### Computed band gaps of crystals of space group P4mm

For 8 crystals of space group P4mm, band gaps were computed with PBE, using GPAW 26.7.0, and are collected below. For the structures, a prior rev-vdW-DF2 relaxation was used. For reference, the mean atomic mass is read off the formula rather than calculated.

| crystal | mean atomic mass (u) | band gap (eV) |
|---|---|---|
| CuSn2SbCl8 | 58.9 | 0.402 |
| Fe2PCl | 44.5 | 0.000 |
| PbZrO3 | 69.3 | 2.185 |
| W4PI | 148.9 | 0.000 |
| CuSn2SbBr8 | 88.5 | 0.473 |
| CuSn2SbF8 | 47.9 | 1.664 |
| SnPbO3 | 74.8 | 0.883 |
| Zn4Te3Se | 90.4 | 0.581 |

No clear relation between band gap and mean atomic mass shows up in this table.